The table lists the transverse speed of sound, volume per atom and bulk modulus of 6 crystals that contain tin. All values were calculated with HISS in the unnamed code.

\begin{tabular}{lrrr}
\hline
crystal & transverse speed of sound (km/s) & volume per atom (Å³) & bulk modulus (GPa) \\
\hline
Zn2SiSnO6 (R3) & 4.3 & 9.598 & 253.37 \\
SiGeSn2O8 (I-4m2) & 3.9 & 10.711 & 246.06 \\
VSnO4 (Cmmm) & 4.7 & 10.626 & 266.34 \\
NiCuPd4Sn2 (Pmmm) & 2.2 & 15.020 & 157.90 \\
HfVSn2O8 (Immm) & 4.0 & 11.405 & 245.93 \\
HfSnO4 (Cmmm) & 3.7 & 12.148 & 236.25 \\
\hline
\end{tabular}

The bulk modulus ranges from 157.90 GPa for NiCuPd4Sn2 to 266.34 GPa for VSnO4. There is an inverse trend between the bulk modulus and the volume per atom. Crystals with a higher bulk modulus mostly show a smaller volume per atom. VSnO4 and Zn2SiSnO6 go against this trend. VSnO4 has the higher bulk modulus of the two, 266.34 GPa against 253.37 GPa. Yet its volume per atom is larger: 10.626 Å³ against 9.598 Å³.